We run SevenNet-0 calculations in SevenNet on 10 crystals that contain bismuth and collect their mean nearest-neighbour distances in the table below. We work out the mean atomic mass from the formula, so it isn't a result of the calculations.

```
crystal             mean nearest-neighbour distance (Å)  mean atomic mass (u)
InBi2 (P6/mmm)                                    3.299                   178
BaPd2Bi2 (P4/mmm)                                 2.993                   154
Ca4Bi2O (I4/mmm)                                  2.729                    85
Ag6BiSbSe6 (R3)                                   2.629                   104
Ba2YBiO6 (P4/mmm)                                 2.332                    67
BaNaTiBiO6 (F-43m)                                2.179                    51
HfPbBi2O6 (Pmm2)                                  2.143                    90
NbPb2BiO6 (Pmm2)                                  2.097                    81
TaSn2BiO6 (Pmm2)                                  2.062                    72
Fe2BiSbO6 (Cm)                                    1.976                    54
```

Mean atomic mass and mean nearest-neighbour distance tend to move together here: a higher mean atomic mass usually comes with a larger mean nearest-neighbour distance. Not every pair follows it. TaSn2BiO6 has a mean atomic mass of 72 u and BaNaTiBiO6 one of 51 u, but the mean nearest-neighbour distance of TaSn2BiO6 is 2.062 Å, which is smaller than the 2.179 Å of BaNaTiBiO6. InBi2 has the largest mean nearest-neighbour distance in the table, 3.299 Å, and Fe2BiSbO6 has the smallest, 1.976 Å. These calculations do not tell us whether all of these crystals can be made, and some of them exist only on paper.